## Crystals of space group I4/mmm and their calculated bulk modulus, mean nearest-neighbour distance and elastic constant C13

The table below lists the bulk modulus, mean nearest-neighbour distance and elastic constant C13 of 12 crystals of space group I4/mmm, which we calculate with r2SCAN+rVV10 in the unnamed plane-wave code. Unlike the other values, the mean atomic mass follows from the formula and requires no calculation.

```
crystal        mean atomic mass (u)  bulk modulus (GPa)  mean nearest-neighbour distance (Å)  C13 (GPa)
CsAgO                          85.6               26.60                               2.3458         15
CsAuO                         115.3               29.60                               2.3459         16
Ca4Bi2O                        84.9               51.28                               2.6970         27
Ca4Sb2O                        60.0               55.41                               2.6710         29
Ca4As2O                        46.6               64.11                               2.5584         31
Ca4P2O                         34.0               68.47                               2.5170         32
BaO2                           56.4               81.87                               1.8748         35
Si                             28.1               90.18                               2.3393         46
SrO2                           39.9               91.61                               1.8478         42
Ba4TaNbAl2O12                  53.5              176.84                               2.1280        112
Sr4TaNbAl2O12                  43.5              187.95                               2.0763        106
TaNbAl2Pb4O12                  67.4              196.67                               2.0803        125
```

The elastic constant C13 ranges from 15 GPa for CsAgO to 125 GPa for TaNbAl2Pb4O12. On the whole, the elastic constant C13 rises with the bulk modulus, with some exceptions. SrO2 and Si go against this tendency: SrO2 has the higher bulk modulus (91.61 GPa against 90.18 GPa), yet its elastic constant C13 is lower (42 GPa against 46 GPa). The elastic constant C13 decreases steadily along Ca4P2O 32 GPa, Ca4As2O 31 GPa, Ca4Sb2O 29 GPa, Ca4Bi2O 27 GPa, where one element moves down its group of the periodic table. Splitting the table, we find a mean elastic constant C13 of 114 GPa for the 3 crystals that contain niobium and of 30 GPa for the rest.